**Table of volume per atom, density and maximum zone-centre phonon frequency without LO shift for crystals of space group Immm**

Here we look at 16 crystals of space group Immm. The table shows their volume per atom, density and maximum zone-centre phonon frequency without LO shift. We calculated these values with PBEsol, using VASP 6.6.1.

```
crystal	volume per atom (Å³)	density (g/cm³)	max. phonon at Γ, no LO shift (cm⁻¹)
AuPd2	15.3	14.8	182
Lu2YN3	13.4	9.9	515
TiMo3	15.3	9.1	304
SnPb2S3	25.0	7.0	209
SrCd2O3	14.9	6.7	556
MgPb2S3	23.1	6.4	249
SiSn3O8	11.1	6.4	797
Cs2PtS2	28.0	6.2	346
Sc3In2N5	11.8	6.1	602
Rb2PtSe2	28.7	6.1	219
Al2GaN3	8.7	5.3	645
Zr2AlSi2	16.9	5.2	441
Mg4CdO5	10.2	4.7	607
ScAl2N3	9.4	4.2	667
Sc2BN3	9.6	4.1	708
Al2BN3	7.4	4.0	803
```

The density and the maximum zone-centre phonon frequency without LO shift tend to move in opposite directions. Where the density is higher, the maximum zone-centre phonon frequency without LO shift is usually lower. A few crystals may not follow this. Take SiSn3O8 and Zr2AlSi2 as a counterexample. Their density values are 6.4 g/cm³ and 5.2 g/cm³. Their maximum zone-centre phonon frequency without LO shift values are 797 cm⁻¹ and 441 cm⁻¹. So SiSn3O8 has the higher density, but its maximum zone-centre phonon frequency without LO shift is higher.